Films that contain lithium, computed surface energy and work function

Calculations with PBEsol in GPAW were carried out for 6 films that contain lithium. The table gives the resulting surface energy and work function.

```
crystal,crystal structure,film,surface energy (J/m²),work function (eV)
Li2AgP(0001),P6_3/mmc,11.4 Å,0.488,1.935
Li3Ag(0001),P6_3/mmc,9.3 Å,0.676,3.464
LiMg7(11-20),P-6m2,7.9 Å,0.791,3.532
LiFeAs(100),P4/nmm,5.6 Å,1.371,4.034
LiTlGe(10-10),P6_3mc,15.6 Å,0.507,4.055
LiNbS2(10-10),P6_3/mmc,8.7 Å,1.590,4.437
```

On the whole, the work function is larger where the surface energy is higher, though the tendency is not strict. The tendency does not hold for LiMg7(11-20) and LiTlGe(10-10). Although the surface energy of LiMg7(11-20) is higher (0.791 J/m², compared with 0.507 J/m²), its work function of 3.532 eV is smaller than the 4.055 eV of LiTlGe(10-10). LiNbS2(10-10) shows the largest work function, 4.437 eV, whereas Li2AgP(0001) shows the smallest, 1.935 eV.